## Band gap and ionisation energy for a set of films with (100) faces

All values in the table below are results of calculations with HISS in the unnamed plane-wave code. They give the band gap and ionisation energy of 7 films with (100) faces. Before these calculations, the structures were relaxed with PBEsol.

```
crystal	crystal structure	film	band gap (eV)	ionisation energy (eV)
Sr2ZnAsP(100)	Cmc2_1	8.4 Å	1.39	3.6
Ba6Sr5Pb4S15(100)	–	11 Å, Pb at the surface	1.81	5.3
Ba6Sr5Ca4S15(100)	–	11 Å, Ca at the surface	2.95	5.2
Sr2SeO3(100)	–	10 Å, Se at the surface	3.23	6.1
Ba2SrS3(100)	–	11 Å, Ba at the surface	3.01	4.6
BaCu2PbO3(100)	–	13 Å, Pb at the surface	2.31	5.5
Sr2SO3(100)	–	10 Å, S at the surface	3.93	6.4
```

With respect to the band gap, the extremes are Sr2SO3(100) at 3.93 eV and Sr2ZnAsP(100) at 1.39 eV. A larger band gap goes, as a rule, with a higher ionisation energy. The tendency does not hold for Ba2SrS3(100) and Ba6Sr5Pb4S15(100). With a band gap of 3.01 eV, Ba2SrS3(100) exceeds Ba6Sr5Pb4S15(100) (1.81 eV), but the ionisation energy of Ba2SrS3(100), 4.6 eV, is lower than that of Ba6Sr5Pb4S15(100), 5.3 eV.